For 10 crystals that contain zirconium, we calculated the net spin moments per atom with r2SCAN as implemented in the unnamed plane-wave code. All structures were first relaxed with PBEsol, a method other than the one used here. The calculations do not provide the mean atomic mass. It is obtained from the formula of each crystal. Whether all of these crystals can be made is not settled by such calculations. Some of them exist only on paper.

```
crystal,structure,net moment per atom (μB),mean atomic mass (u)
ZrVO4,Pmc2_1,0.167,34.4
SrCaZrRuO6,I-4,0.200,41.6
ZrVCN,P3m1,0.263,42.0
Zr4VCr2N7,C2/m,0.559,44.1
Zr3Nb2Cr3N8,Pm,0.431,45.5
ZrHfTi2VN5,Imm2,0.162,48.6
ZrHfCr2C2N2,P3m1,0.582,53.2
Zr2TaVC2N2,Pm,0.248,58.3
Zr6Hf4VAlN12,C2,0.090,62.8
ZrHf2VN4,Cmmm,0.218,69.4
```

We find no clear link between the mean atomic mass and the net spin moment per atom in this set. The net spin moment per atom is largest for ZrHfCr2C2N2 and smallest for Zr6Hf4VAlN12.